Calculated ionisation energy and electron affinity of films with (11-20) faces

This step of the workflow collects the ionisation energy and electron affinity of 12 films with (11-20) faces, each calculated with LDA using CP2K. The calculations start from structures that were relaxed earlier with PBEsol.

```
crystal            crystal structure    film  ionisation energy (eV)  electron affinity (eV)
Y2MgC2(11-20)                  P-6m2   7.5 Å                    3.12                     3.0
InAlSb2(11-20)                  P3m1   4.5 Å                    5.36                     3.9
ScAlN2(11-20)                   R-3m   6.1 Å                    4.12                     3.0
PbS(11-20)                 NiAs type  12.2 Å                    4.53                     4.1
CdPbTe2(11-20)                  R-3m   8.8 Å                    4.91                     4.5
In2AsN(11-20)                    R3m   3.9 Å                    5.39                     4.1
Ga3AlN4(11-20)                  P3m1   6.3 Å                    6.21                     4.2
GeSn2Te2Se(11-20)               P3m1   6.4 Å                    4.75                     4.4
KTiSe2(11-20)                    R3m   3.7 Å                    3.57                     3.4
ZnGeO3(11-20)                    R-3   7.5 Å                    7.53                     5.6
ZnCdO2(11-20)                   P3m1   5.1 Å                    6.20                     5.1
Zn2SeS(11-20)                    R3m   5.8 Å                    5.86                     3.8
```

In this table, a larger electron affinity mostly goes along with a higher ionisation energy. One exception is GeSn2Te2Se(11-20) compared with Zn2SeS(11-20): its electron affinity is larger, 4.4 eV against 3.8 eV, but its ionisation energy of 4.75 eV is lower than the 5.86 eV of Zn2SeS(11-20).